The table that follows gathers 10 crystals of space group P2_1/m together with their volume per atom, lattice parameter b and formation energy. The values are not measured but calculated, with PBE as implemented in CP2K.

| crystal | volume per atom (Å³) | b (Å) | formation energy (eV/atom) |
|---|---|---|---|
| Si2GeSn | 24.99 | 4.1338 | 0.1149 |
| CuAg2Sn | 18.30 | 4.6715 | 0.0476 |
| Ru2SiGe | 14.49 | 3.0360 | −0.3477 |
| NbMoAs2 | 17.35 | 3.4655 | −0.4051 |
| VCo2NiSi2 | 11.61 | 3.5631 | −0.4634 |
| VCo2PdSi2 | 12.35 | 3.5924 | −0.4856 |
| TiPdSi2 | 15.23 | 3.5328 | −0.4906 |
| VCo2PtSi2 | 12.33 | 3.6734 | −0.5113 |
| YSc2N3 | 12.62 | 3.2911 | −1.8838 |
| ZrNbO4 | 11.29 | 3.5917 | −2.8246 |

A higher formation energy goes, in most cases, with a larger volume per atom. Consider VCo2NiSi2 and YSc2N3. The formation energy is −0.4634 eV/atom for VCo2NiSi2 and −1.8838 eV/atom for YSc2N3, so VCo2NiSi2 has the higher formation energy. Its volume per atom, however, is smaller: 11.61 Å³, as against 12.62 Å³.